The mean nearest-neighbour distance and band gap of crystals of three elements

The table below lists the mean nearest-neighbour distance and band gap of 6 crystals of three elements, all calculated with BLYP in SIESTA.

```
crystal   structure  mean nearest-neighbour distance (Å)  band gap (eV)
Zr2InAu2     P4/mbm                               2.8869           0.00
LiNiP        P4/nmm                               2.3945           0.00
ZrTi2N3      I4/mmm                               2.1308           0.00
Sc3BiO6          R3                               2.1274           3.05
Li3AsO4      Pmn2_1                               1.8482           3.76
Li3VO4       Pmn2_1                               1.8411           3.84
```

A larger mean nearest-neighbour distance mostly comes with a smaller band gap. ZrTi2N3 and Sc3BiO6 have nearly the same mean nearest-neighbour distance, 2.1308 Å and 2.1274 Å, but clearly different band gaps: 0.00 eV against 3.05 eV.